### Crystals of the CsCl type and their lattice parameter a and maximum zone-centre phonon frequency without LO shift

We look at the lattice parameter a and maximum zone-centre phonon frequency without LO shift of 10 crystals of the CsCl type. The numbers are calculated, not measured. The method is optB88-vdW, and the program is CP2K 2026.2.

\begin{tabular}{lrr}
\hline
crystal & a (Å) & max. phonon at Γ, no LO shift (cm⁻¹) \\
\hline
YHg & 3.7201 & 95.0 \\
NbRu & 3.1731 & 111.4 \\
YCd & 3.7458 & 118.1 \\
YZn & 3.5697 & 136.8 \\
YRh & 3.4255 & 139.0 \\
GaRh & 3.0509 & 171.3 \\
GaRu & 3.0388 & 205.2 \\
ZnNi & 2.8946 & 231.1 \\
AlRh & 3.0053 & 260.1 \\
ScAl & 3.3729 & 267.1 \\
\hline
\end{tabular}

A larger lattice parameter a usually means a lower maximum zone-centre phonon frequency without LO shift in this table. The link is a tendency, not an exact one. ScAl and GaRu do not fit the tendency. ScAl has a larger lattice parameter a (3.3729 Å, against 3.0388 Å for GaRu). Its maximum zone-centre phonon frequency without LO shift is higher all the same (267.1 cm⁻¹, against 205.2 cm⁻¹). Of all crystals in the table, YCd has the largest lattice parameter a, at 3.7458 Å. The smallest lattice parameter a belongs to ZnNi, at 2.8946 Å.